Calculations with MACE-MPA-0 in MACE gave the estimated Vickers hardness and mean nearest-neighbour distance of the 8 crystals that contain antimony listed here. Mean atomic masses were taken from the formulas and did not come from the calculations.

| crystal | structure | mean atomic mass (u) | estimated Vickers hardness (GPa) | mean nearest-neighbour distance (Å) |
|---|---|---|---|---|
| AlGaInSb3 | Pmn2_1 | 96.13 | 3 | 2.707 |
| Al2GaIn3Sb3As3 | Pmm2 | 88.18 | 3 | 2.610 |
| AlGa3SbAs3 | Cm | 72.83 | 4 | 2.504 |
| Ga6In2SbAsP6 | P1 | 64.41 | 5 | 2.427 |
| GaBSbP | P3m1 | 58.32 | 6 | 2.181 |
| GaB5Sb2As4 | Cm | 55.58 | 7 | 2.144 |
| Al8In2SbAs4P5 | Cm | 51.09 | 5 | 2.429 |
| AlBSbP | P3m1 | 47.63 | 6 | 2.207 |

At 2.707 Å, AlGaInSb3 showed the largest mean nearest-neighbour distance of the table. GaB5Sb2As4 showed the smallest mean nearest-neighbour distance, at 2.144 Å. As a tendency, the estimated Vickers hardness was lower for crystals with a larger mean nearest-neighbour distance.